**Overview of the calculated band gap, density and mean nearest-neighbour distance of crystals of space group Pm that contain phosphorus**

Calculations with PBEsol in GPAW were carried out for 11 crystals of space group Pm that contain phosphorus. The resulting band gap, density and mean nearest-neighbour distance are summarized in the table.

```
crystal	band gap (eV)	density (g/cm³)	mean nearest-neighbour distance (Å)
Ta2W3MoB2P2	0.00	13.89	2.271
In6As5P	0.00	5.49	2.602
FeCo4W3P4	0.00	11.50	2.238
Ru3W3P2	0.00	13.43	2.433
Ta3Ru3P2	0.00	12.59	2.438
Al3InAs3P	1.03	4.00	2.444
TaNbP2O8	1.66	4.93	1.803
K2PNO6	3.00	2.12	1.632
Rb2PNO6	3.01	2.68	1.664
Cs2PNO6	3.04	3.02	1.702
Na2PNO6	3.08	2.24	1.560
```

A mean band gap of 3.03 eV is obtained for the 4 crystals that contain nitrogen, and one of 0.38 eV for the rest. In most cases, the band gap is smaller where the density is higher. Counter to the trend, Cs2PNO6 shows a band gap of 3.04 eV, which is larger than the 3.00 eV found for K2PNO6, even though Cs2PNO6 has the higher density (3.02 g/cm³ against 2.12 g/cm³).